**Substitution energy, distance to the site's neighbours and change in volume per atom of point defects in crystals that contain cadmium from calculation**

For this numerical experiment the substitution energy, distance to the site's neighbours and change in volume per atom of 18 point defects in crystals that contain cadmium were calculated with PBEsol, using VASP 6.6.1, and the results are collected in the following table.

\begin{tabular}{lrrrrr}
\hline
crystal & crystal structure & defect & substitution energy (eV) & mean distance to neighbours (Å) & change in volume (\%) \\
\hline
CdSe & zinc blende & Cu-doped, cell of 32 atoms & 1.4 & 2.400 & -2.33 \\
ScCd3 & P6\_3/mmc & W-doped, cell of 24 atoms & 3.5 & 3.008 & -2.25 \\
Li6ZnCd & R-3m & Au-doped, cell of 32 atoms & -1.3 & 2.891 & -1.92 \\
Zn2BeCd3S6 & P3m1 & Ag-doped, cell of 36 atoms & 1.6 & 2.440 & -1.01 \\
Cd3TeSeS & P3m1 & Ga-doped, cell of 36 atoms & 0.8 & 2.497 & -0.27 \\
MgZnCdO3 & P3m1 & N-doped, cell of 24 atoms & 4.4 & 2.215 & 0.09 \\
ZnCdW2O8 & P2 & Nb-doped, cell of 24 atoms & 0.3 & 2.004 & 0.22 \\
Mg6ZnCdO8 & P4/mmm & N-doped, cell of 32 atoms & 5.4 & 2.148 & 0.23 \\
CdTe & wurtzite & Bi-doped, cell of 36 atoms & 1.9 & 2.824 & 0.27 \\
ZnCd3Se2S2 & P3m1 & Ag-doped, cell of 32 atoms & 1.7 & 2.554 & 0.36 \\
ZnCd3TeSe3 & P3m1 & Bi-doped, cell of 32 atoms & 1.8 & 2.716 & 0.39 \\
CdSnSb2 & R3m & In-doped, cell of 28 atoms & -0.2 & 2.809 & 0.55 \\
CdHg2Te2Se & P3m1 & Sb-doped, cell of 24 atoms & 0.9 & 2.724 & 1.01 \\
Al2CdS4 & spinel & Se-doped, cell of 28 atoms & 0.5 & 2.532 & 1.04 \\
Zn3Cd2S5 & R3m & Mg-doped, cell of 30 atoms & -1.3 & 2.452 & 1.08 \\
Zn3Cd3TeS5 & P3m1 & Al-doped, cell of 36 atoms & 0.5 & 2.335 & 1.32 \\
Cd4Se3S & P3m1 & Bi-doped, cell of 32 atoms & 2.4 & 2.813 & 1.61 \\
CdHgS2 & P6\_3mc & Te-doped, cell of 32 atoms & 0.6 & 2.743 & 2.12 \\
\hline
\end{tabular}

In the present set, the change in volume per atom varies without any clear dependence on the substitution energy. If only the 3 crystals that contain oxygen are considered, the average substitution energy is 3.4 eV, whereas the other crystals give an average of 1.0 eV.